### Results for crystals of space group Pmn2_1: mean nearest-neighbour distance and formation energy

We calculated mean nearest-neighbour distance and formation energy for 15 crystals of space group Pmn2_1 with PBE. CP2K 2026.2 was used for all runs. The results are listed below.

| crystal | mean nearest-neighbour distance (Å) | formation energy (eV/atom) |
|---|---|---|
| AuIrGe2 | 2.5125 | -0.065 |
| NiPtSi2 | 2.3694 | -0.560 |
| TaSeO | 2.1181 | -1.409 |
| CuSeS | 2.3014 | -0.093 |
| AuPdGe2 | 2.5933 | -0.175 |
| YTaO4 | 1.9421 | -3.174 |
| HfTiSi2 | 2.5344 | -0.825 |
| ZrWO5 | 1.8964 | -2.632 |
| TaNbSe5 | 2.4030 | -0.475 |
| ZrNiSi2 | 2.4649 | -0.638 |
| NbWO4 | 1.9865 | -2.164 |
| IrRuSiGe | 2.4795 | -0.404 |
| Li2ZnSnS4 | 2.3899 | -0.898 |
| CoCuSn2 | 2.6239 | 0.181 |
| TiPdGe2 | 2.6118 | -0.369 |

Where the formation energy is higher, the mean nearest-neighbour distance is mostly larger too. CuSeS and HfTiSi2 go against this tendency. CuSeS has the higher formation energy of the two (-0.093 eV/atom against -0.825 eV/atom). Yet its mean nearest-neighbour distance is smaller: 2.3014 Å against 2.5344 Å. For CoCuSn2 the mean nearest-neighbour distance is 2.6239 Å, the largest value here. For ZrWO5 it is 1.8964 Å, the smallest value.